The table below lists the mean nearest-neighbour distance and density of 12 elemental crystals, all of which were calculated with rVV10 in Quantum ESPRESSO.

| crystal | structure | mean nearest-neighbour distance (Å) | density (g/cm³) |
|---|---|---|---|
| C | diamond | 1.56 | 3.4 |
| Be | bcc | 2.16 | 1.9 |
| Be | hcp | 2.20 | 1.9 |
| Si | diamond | 2.38 | 2.3 |
| Fe | hcp | 2.42 | 8.9 |
| Cu | fcc | 2.58 | 8.7 |
| Ru | hcp | 2.68 | 11.9 |
| W | bcc | 2.77 | 18.6 |
| Li | bcc | 2.95 | 0.6 |
| Mg | hcp | 3.17 | 1.8 |
| Pb | bcc | 3.47 | 10.7 |
| Na | bcc | 3.58 | 1.1 |

In the present set, the density varies without any clear dependence on the mean nearest-neighbour distance. At the upper end of the density values stands W with 18.6 g/cm³, and at the lower end stands Li with 0.6 g/cm³.